Listed below are 19 crystals of three elements with their maximum atomic spin moment and density of states near the Fermi level. The values were calculated in Quantum ESPRESSO 7.5 at the LDA level. Structural relaxation had been done beforehand with PBE.

```
crystal,structure,max. spin moment of an atom (μB),DOS within 0.2 eV of the Fermi level (states/eV per atom)
Nb2Co3Ag,R-3m,1.086,1.92
Fe5Pt2Ru,Cmmm,2.652,1.46
Co2Cu3O5,R-3m,2.231,1.28
Co2NiPd,Pmmm,1.861,1.23
Co2NiPt,Pmmm,1.831,1.18
CoNiCu,P3m1,1.690,1.13
CoNiCu2,Pmm2,1.640,1.10
Co2Cu2Ag,R3m,1.737,1.02
AlCoCu,half-Heusler,0.526,1.00
CoNiCu2,P3m1,1.695,0.95
Al2Co2Cu,I4/mmm,1.246,0.79
CaRuO3,I4/mcm,0.667,0.77
CaMnSi,P4/nmm,1.879,0.76
CrMoC2,R-3m,1.342,0.72
CrFeAs2,P-3m1,2.247,0.71
VWO4,Cmmm,1.054,0.65
TaCrN2,P3m1,1.167,0.55
YTiO3,P3m1,0.488,0.55
MnCuSe2,R-3m,3.812,0.30
```

The calculated maximum atomic spin moment was largest for MnCuSe2 (3.812 μB) and smallest for YTiO3 (0.488 μB). The density of states near the Fermi level and the maximum atomic spin moment appeared unrelated across the table.